# Band gap, density and volume per atom of crystals of space group I-42m

For 16 crystals of space group I-42m, the band gap, density and volume per atom were calculated with LDA using CP2K, and the results are collected in the table below. The mean atomic mass is not a result of the calculations. It follows directly from the chemical formula.

```
crystal,mean atomic mass (u),band gap (eV),density (g/cm³),volume per atom (Å³)
Cu2HgSnTe4,119.6,0.0,6.8,29.1
CdAg2GeTe4,113.9,0.0,6.1,30.8
CdAg2SnTe4,119.7,0.0,6.2,32.3
LaTi2O6,36.7,0.0,5.0,12.3
SiGe5Sn2,78.6,0.0,5.4,24.1
Cu2HgGeTe4,113.8,0.0,6.8,27.6
LaSn2O6,52.5,0.0,6.3,13.8
Cu2HgSiTe4,108.3,0.1,6.7,27.0
Ga4GeSb2Te,90.3,0.2,5.6,26.7
KAg2SbTe4,110.9,0.2,5.3,34.6
CdAg2SiTe4,108.3,0.2,6.0,30.1
YAlIn2N4,50.2,1.3,5.9,14.2
Al2GaInP4,45.3,1.5,3.6,21.0
Mg2SiSnN4,31.4,1.7,4.4,11.8
Al2GaInN4,36.8,2.1,5.3,11.6
K3VO4,29.0,3.7,2.6,18.8
```

Although the density of CdAg2SnTe4 (6.2 g/cm³) is almost equal to that of LaSn2O6 (6.3 g/cm³), their mean atomic masses differ clearly, at 119.7 u and 52.5 u. There is a general tendency for the mean atomic mass to rise with the density: a higher density mostly goes with a higher mean atomic mass.

Compare LaSn2O6 with KAg2SbTe4: LaSn2O6 has the higher density (6.3 g/cm³ against 5.3 g/cm³) but the lower mean atomic mass (52.5 u against 110.9 u). Why is KAg2SbTe4 less dense than LaSn2O6 despite its heavier atoms? Its atoms occupy more room, 34.6 Å³ per atom compared with 13.8 Å³, and density is the mean atomic mass divided by the volume per atom. Of the crystals in the table, 3 contain copper. Their mean density is 6.8 g/cm³, whereas that of the rest is 5.2 g/cm³.